### Crystals of space group Cmc2_1: computed minimum direct gaps

Below you find the minimum direct gaps for 11 crystals of space group Cmc2_1. The numbers are calculated values. We used r2SCAN in GPAW. The crystal structures were relaxed beforehand with a different method, PBE. The mean atomic mass is not a calculated result. It follows from the formula.

<table>
<tr><th>crystal</th><th>minimum direct gap (eV)</th><th>mean atomic mass (u)</th></tr>
<tr><td>Si2N2O</td><td>5.5</td><td>20</td></tr>
<tr><td>Li4GeS3O</td><td>2.4</td><td>24</td></tr>
<tr><td>Li4ZrS3O</td><td>3.0</td><td>26</td></tr>
<tr><td>Ti2N2O</td><td>2.5</td><td>28</td></tr>
<tr><td>Li4SnS3O</td><td>2.1</td><td>29</td></tr>
<tr><td>Al2InN3</td><td>2.6</td><td>35</td></tr>
<tr><td>Al2GaP3</td><td>2.2</td><td>36</td></tr>
<tr><td>Ge2N2O</td><td>3.2</td><td>38</td></tr>
<tr><td>Si2As2O</td><td>1.7</td><td>44</td></tr>
<tr><td>Al2InAs3</td><td>1.5</td><td>66</td></tr>
<tr><td>ZrGeTe4</td><td>0.7</td><td>112</td></tr>
</table>

Of all crystals here, Si2N2O has the largest minimum direct gap: 5.5 eV. ZrGeTe4 has the smallest minimum direct gap: 0.7 eV. The minimum direct gap and the mean atomic mass mostly move in opposite directions here. Where the minimum direct gap is larger, the mean atomic mass is usually lower. Ge2N2O and Li4GeS3O break the pattern. Ge2N2O has the larger minimum direct gap, at 3.2 eV against 2.4 eV. Its mean atomic mass, 38 u, is higher than the 24 u of Li4GeS3O. The 4 crystals that contain nitrogen have a mean minimum direct gap of 3.5 eV. For the others the mean is 1.9 eV.